# Calculated Young's modulus and minimum optical phonon frequency across crystals that contain aluminium

Listed below are 9 crystals that contain aluminium with their Young's modulus and minimum optical phonon frequency, all calculated with PBE in CP2K.

<table>
<tr><th>crystal</th><th>Young's modulus (GPa)</th><th>min. optical phonon at Γ (cm⁻¹)</th></tr>
<tr><td>SrLi3AlTe4 (P-43m)</td><td>26</td><td>47</td></tr>
<tr><td>Al3Co (P4/mmm)</td><td>82</td><td>94</td></tr>
<tr><td>Sc3AlGe (Pm-3m)</td><td>92</td><td>-34</td></tr>
<tr><td>Al2InAs2N (I-4m2)</td><td>92</td><td>55</td></tr>
<tr><td>AlInCdO4 (R3m)</td><td>106</td><td>69</td></tr>
<tr><td>Al3As2P (P3m1)</td><td>108</td><td>70</td></tr>
<tr><td>ScAlN2 (P3m1)</td><td>172</td><td>205</td></tr>
<tr><td>Sc3AlC (Pm-3m)</td><td>197</td><td>185</td></tr>
<tr><td>AlGaInN3 (Imm2)</td><td>214</td><td>132</td></tr>
</table>

- At 205 cm⁻¹, the minimum optical phonon frequency of ScAlN2 is the highest listed. Sc3AlGe sits at the other end with -34 cm⁻¹.
- Across the table, minimum optical phonon frequency mostly increases along with Young's modulus, so a higher Young's modulus tends to mean a higher minimum optical phonon frequency.
- Consider AlInCdO4 and Al3Co. Although the Young's modulus of AlInCdO4 is higher (106 GPa against 82 GPa), its minimum optical phonon frequency is lower: 69 cm⁻¹ against 94 cm⁻¹.

Negative entries in the phonon table denote imaginary frequencies, which indicate that the structure is not stable in this form.